**Computed mean nearest-neighbour distance and effective electron mass for a set of crystals of space group P2_1/m**

For 12 crystals of space group P2_1/m, the mean nearest-neighbour distance and effective electron mass were calculated with r2SCAN using the unnamed code, and the results are gathered in the following table. The column of mean atomic masses stands apart from the rest, as these values follow from the formula rather than from the calculations.

```
crystal    mean atomic mass (u)  mean nearest-neighbour distance (Å)  electron mass (mₑ)
GeSn2N4                      52                                 1.92                 0.1
BeAl2O4                      18                                 1.70                 0.4
CsAsH2O4                     34                                 1.49                 0.5
In3BiS6                      75                                 2.55                 0.5
SrAgBiSe3                   107                                 2.86                 0.3
Al2AsP                       40                                 2.37                 0.2
GeSO3                        31                                 1.64                 0.9
LiSbS2                       48                                 2.50                 0.4
SiGe                         50                                 2.38                 0.3
BeAlGaO4                     24                                 1.71                 0.4
Ga2AsP                       61                                 2.36                 0.2
Sr2ZnBiP                     96                                 2.64                 0.5
```

In most cases, a crystal whose mean nearest-neighbour distance is larger than that of another also has the higher mean atomic mass of the two, though some pairs depart from this pattern. The comparison between LiSbS2 and Ga2AsP does not fit this picture. The mean nearest-neighbour distance of LiSbS2 is 2.50 Å, larger than the 2.36 Å of Ga2AsP, but the mean atomic mass of LiSbS2 is lower, at 48 u compared with 61 u. The comparison of BeAl2O4 with CsAsH2O4 gives a further exception. Here the larger mean nearest-neighbour distance belongs to BeAl2O4 (1.70 Å, against 1.49 Å for CsAsH2O4), while the mean atomic mass of BeAl2O4, at 18 u, is lower than the 34 u found for CsAsH2O4. Of all the crystals listed, SrAgBiSe3 shows the largest mean nearest-neighbour distance (2.86 Å), while the smallest mean nearest-neighbour distance belongs to CsAsH2O4 (1.49 Å).